**Calculated elastic constant C44 and linear thermal expansion coefficient at 300 K for crystals of the CsCl type**

This table covers 16 crystals of the CsCl type. It shows elastic constant C44 and linear thermal expansion coefficient at 300 K. Each value is a PBEsol result from Quantum ESPRESSO 7.5.

```
crystal  C44 (GPa)  linear thermal expansion at 300 K (×10⁻⁶/K)
MgTl          9.51                                         28.5
MgHg         25.03                                         25.2
CaCd         32.73                                         20.9
LaTl         30.13                                         13.5
BeCu         66.42                                         13.1
YHg          39.19                                         13.1
GaCo        123.89                                         11.6
ScZn         74.27                                         11.5
BePd         88.48                                         10.8
ZrZn         77.98                                          9.1
ScRu         46.75                                          8.9
BeRh        103.63                                          8.7
ScIr         88.24                                          7.3
AlOs        163.75                                          7.3
TiOs        126.47                                          5.5
NbW          73.71                                          5.3
```

Elastic constant C44 and linear thermal expansion coefficient at 300 K tend to move in opposite directions. Where the elastic constant C44 is higher, the linear thermal expansion coefficient at 300 K is mostly smaller. One exception is GaCo compared with NbW. The elastic constant C44 of GaCo is higher (123.89 GPa against 73.71 GPa). Its linear thermal expansion coefficient at 300 K, 11.6 ×10⁻⁶/K, is still larger than the 5.3 ×10⁻⁶/K of NbW. The largest linear thermal expansion coefficient at 300 K belongs to MgTl (28.5 ×10⁻⁶/K). The smallest linear thermal expansion coefficient at 300 K belongs to NbW (5.3 ×10⁻⁶/K).